### Calculated band gap and lattice parameter c for crystals of space group I4/mcm

For 7 crystals of space group I4/mcm, the table reports the band gap and lattice parameter c, computed at the vdW-DF level in SIESTA 5.4.2.

```
crystal,band gap (eV),c (Å)
LaScO3,3.4,8.2544
LaGaO3,2.8,8.0468
SrHfO3,4.0,8.4088
LaTiO3,0.0,8.1060
LaLuO3,2.6,8.5669
LaAlO3,3.6,7.7459
SrTiO3,1.8,7.9673
```

These data do not suggest a clear dependence of the lattice parameter c on the band gap. SrHfO3 shows the largest band gap in the set, 4.0 eV, while LaTiO3 shows the smallest, 0.0 eV.